For 16 crystals that contain fluorine, the volume per atom, elastic constant C44, shear modulus and transverse speed of sound were calculated with PBEsol using the unnamed plane-wave code, and the results are gathered in the following table.

| crystal | volume per atom (Å³) | C44 (GPa) | shear modulus (GPa) | transverse speed of sound (km/s) |
|---|---|---|---|---|
| NbGaF6 (R-3) | 22.313 | 1 | 1.1 | 0.6 |
| In2SiF6 (Fm-3m) | 16.443 | 3 | 4.0 | 1.0 |
| CaSiF6 (Fm-3m) | 15.224 | 12 | 28.1 | 3.4 |
| KCdF3 (cubic perovskite) | 16.863 | 14 | 22.1 | 2.3 |
| BaYSe2F (P4/mmm) | 26.364 | 19 | 32.9 | 2.5 |
| BaReF6 (R-3m) | 14.731 | 19 | 22.3 | 1.9 |
| MnZnF6 (Fm-3m) | 13.752 | 21 | 36.1 | 3.2 |
| ZrSF2 (P4/mmm) | 21.014 | 22 | 42.9 | 3.7 |
| TiMnF6 (R-3) | 14.531 | 24 | 19.3 | 2.5 |
| Sr2CdSe2F2 (P-4m2) | 21.656 | 31 | 28.0 | 2.3 |
| TiSF2 (P4/mmm) | 17.331 | 35 | 53.5 | 4.4 |
| SrCd2F6 (P-3m1) | 13.938 | 40 | 29.6 | 2.3 |
| BaSrCu2S2F2 (P4mm) | 17.232 | 41 | 34.8 | 2.5 |
| CsZnF3 (cubic perovskite) | 14.842 | 43 | 35.6 | 2.5 |
| RbMgF3 (cubic perovskite) | 13.400 | 49 | 45.8 | 3.3 |
| La2HS2F (P-6m2) | 18.176 | 53 | 51.7 | 3.1 |

The transverse speed of sound and the shear modulus broadly move together in this set, so that crystals with a higher transverse speed of sound mostly show a higher shear modulus as well. The comparison between CaSiF6 and CsZnF3 does not fit this picture. The transverse speed of sound of CaSiF6 is 3.4 km/s, higher than the 2.5 km/s of CsZnF3, but the shear modulus of CaSiF6 is lower, at 28.1 GPa compared with 35.6 GPa.

The 4 crystals that contain sulfur have a mean transverse speed of sound of 3.4 km/s, while the remaining ones have a mean of 2.3 km/s. Within this set, TiSF2 has the highest transverse speed of sound, at 4.4 km/s, whereas NbGaF6 has the lowest transverse speed of sound, at 0.6 km/s.